**Computed values of distance to the site's neighbours, maximum gap near the Fermi level and change in volume per atom for platinum-doped crystals**

Listed below are 10 platinum-doped crystals with their distance to the site's neighbours, maximum gap near the Fermi level and change in volume per atom, as computed with PBEsol in the unnamed plane-wave code.

| crystal | crystal structure | defect | mean distance to neighbours (Å) | max. gap near the Fermi level (eV) | change in volume (%) |
|---|---|---|---|---|---|
| GeO2 | P4_2/mnm | Pt-doped, cell of 24 atoms | 1.975 | 1.237 | 1.98 |
| Si3N4 | P6_3/m | Pt-doped, cell of 42 atoms | 1.996 | 1.794 | 1.20 |
| BaNiO3 | P6_3mc | Pt-doped, cell of 30 atoms | 2.011 | 1.008 | 2.90 |
| InGaZnO4 | R3m | Pt-doped, cell of 28 atoms | 2.035 | 1.095 | 1.66 |
| CuPN2 | I-42d | Pt-doped, cell of 32 atoms | 2.157 | 1.015 | 1.78 |
| Hf3N4 | I-43d | Pt-doped, cell of 28 atoms | 2.322 | 0.266 | 1.41 |
| CuSbS2 | Pnma | Pt-doped, cell of 32 atoms | 2.444 | 0.267 | 2.03 |
| TiNiSi | half-Heusler | Pt-doped, cell of 24 atoms | 2.485 | 0.575 | 2.48 |
| MgSe | zinc blende | Pt-doped, cell of 54 atoms | 2.506 | 1.058 | -0.42 |
| ScNiSb | half-Heusler | Pt-doped, cell of 48 atoms | 2.689 | 0.204 | 1.03 |

Pt-doped Si3N4 has the largest maximum gap near the Fermi level in the table, 1.794 eV. The smallest value, 0.204 eV, belongs to Pt-doped ScNiSb. The table shows a tendency for the distance to the site's neighbours and the maximum gap near the Fermi level to vary in opposite directions. Pt-doped MgSe departs from this tendency: its distance to the site's neighbours is larger than that of Pt-doped Hf3N4 (2.506 Å against 2.322 Å), yet its maximum gap near the Fermi level is larger (1.058 eV against 0.266 eV). The distance to the site's neighbours of Pt-doped Si3N4 (1.996 Å) is close to that of Pt-doped BaNiO3 (2.011 Å). Their maximum gap near the Fermi level, however, differs clearly, at 1.794 eV and 1.008 eV.